**Table of formation energy, mean nearest-neighbour distance, minimum direct gap and effective hole mass for crystals of space group P6_3/mmc**

Recorded below are the formation energy, mean nearest-neighbour distance, minimum direct gap and effective hole mass of 7 crystals of space group P6_3/mmc. Every value was calculated with r2SCAN using VASP.

```
crystal     formation energy (eV/atom)  mean nearest-neighbour distance (Å)  minimum direct gap (eV)  hole mass (mₑ)
SrAl2P2                          -0.86                               2.5703                      1.7            0.22
LiBC                             -0.51                               1.8410                      1.6            0.56
Ba3Ta2PbO9                       -2.99                               2.1682                      3.5            0.92
Ba3SrTa2O9                       -3.29                               2.1649                      4.4            2.62
Ba3CaNb2O9                       -3.27                               2.1579                      3.7            2.70
Cs3AuTe                          -0.62                               3.7298                      2.3            2.92
ScAlCd4O7                        -2.03                               2.0806                      0.9            4.35
```

No crystal in the table exceeds LiBC in formation energy (-0.51 eV/atom), and none falls below Ba3SrTa2O9 (-3.29 eV/atom). Sorting the table by minimum direct gap shows the formation energy decreasing for the most part. An exception is Cs3AuTe: its minimum direct gap is larger than that of ScAlCd4O7 (2.3 eV against 0.9 eV), yet its formation energy is higher (-0.62 eV/atom against -2.03 eV/atom). For the 4 crystals that contain oxygen, the mean formation energy comes to -2.90 eV/atom. The remaining crystals average -0.66 eV/atom.